Calculated density of states near the Fermi level and maximum shift of a host atom for point defects in crystals that contain rhodium

We ran PBEsol calculations in VASP 6.6.1 for 12 point defects in crystals that contain rhodium, and the table gives their density of states near the Fermi level and maximum shift of a host atom.

| crystal | crystal structure | defect | DOS within 0.4 eV of the Fermi level (states/eV per atom) | max. shift of a host atom (Å) |
|---|---|---|---|---|
| TiAl8Cu2Rh | P422 | Al vacancy, cell of 23 atoms | 0.467 | 2.363 |
| LaRhSi3 | I4mm | Si interstitial, cell of 26 atoms | 0.356 | 1.058 |
| CaRh2B2 | Fddd | Ca-on-Rh antisite, cell of 30 atoms | 0.324 | 0.694 |
| PtRh | R-3m | O interstitial, cell of 33 atoms | 1.484 | 0.245 |
| RhRu | R-3m | O interstitial, cell of 33 atoms | 1.083 | 0.175 |
| Cu6RhIr | P-6m2 | Cu vacancy (site 2 of 2), cell of 23 atoms | 0.858 | 0.116 |
| RhO2 | P4_2/mnm | Rh vacancy, cell of 23 atoms | 0.670 | 0.105 |
| NdRh2Si2 | I4/mmm | Si vacancy, cell of 24 atoms | 0.471 | 0.102 |
| TaCo2Rh | P4/mmm | Rh vacancy, cell of 31 atoms | 0.987 | 0.093 |
| Rh2Bi | antifluorite | Rh vacancy, cell of 23 atoms | 0.516 | 0.090 |
| Al2RhIr | P4/mmm | Al-on-Rh antisite, cell of 32 atoms | 0.321 | 0.057 |
| Al3NiPtRh | P4mm | Ni vacancy, cell of 23 atoms | 0.382 | 0.044 |

The O interstitial in PtRh tops the table in density of states near the Fermi level with 1.484 states/eV per atom, while the Al-on-Rh antisite in Al2RhIr comes last with 0.321 states/eV per atom. Sorting the crystals by maximum shift of a host atom leaves the densities of states near the Fermi level without a clear trend. The 3 crystals that contain aluminium have a mean density of states near the Fermi level of 0.390 states/eV per atom. The others average 0.750 states/eV per atom.